Minimum direct gap and effective electron mass in crystals of four elements

For this comparison I took 10 crystals of four elements and calculated their minimum direct gap and effective electron mass with LDA, using FLEUR MaX-R8.1. Before these calculations, I had relaxed the crystal structures with PBE. No calculation lies behind the mean atomic mass. The formula fixes it.

```
crystal    structure  mean atomic mass (u)  minimum direct gap (eV)  electron mass (mₑ)
RbPbI2Br      P4/mmm                 125.3                     1.37               0.173
Y2ScInN4       I-4m2                  49.2                     0.74               0.301
LaZnPO        P4/nmm                  62.8                     0.48               0.245
LaScAl2O6       Imm2                  33.4                     3.64               1.666
LiTa2AgO6       Cmmm                  57.3                     1.57               0.412
Al4SbAsP2       Pmm2                  45.8                     0.65               0.275
ScAlInN3        Imm2                  38.1                     1.84               0.522
Sr2TiPbO6      Fm-3m                  52.6                     1.67               0.374
KNaZn2F6       Fm-3m                  30.7                     3.27               0.439
LaYMgO4         I4mm                  45.2                     2.79               0.549
```

Of all the crystals in the table, LaScAl2O6 has the largest effective electron mass, 1.666 mₑ. The smallest effective electron mass, 0.173 mₑ, belongs to RbPbI2Br. Crystals with a larger effective electron mass mostly turn out to have a larger minimum direct gap as well. Al4SbAsP2 and RbPbI2Br break the pattern. With 0.275 mₑ, Al4SbAsP2 has the larger effective electron mass (against 0.173 mₑ for RbPbI2Br), while its minimum direct gap of 0.65 eV is smaller than the 1.37 eV of RbPbI2Br. On average, the effective electron mass is 0.830 mₑ for the 3 crystals that contain scandium and 0.352 mₑ for the rest.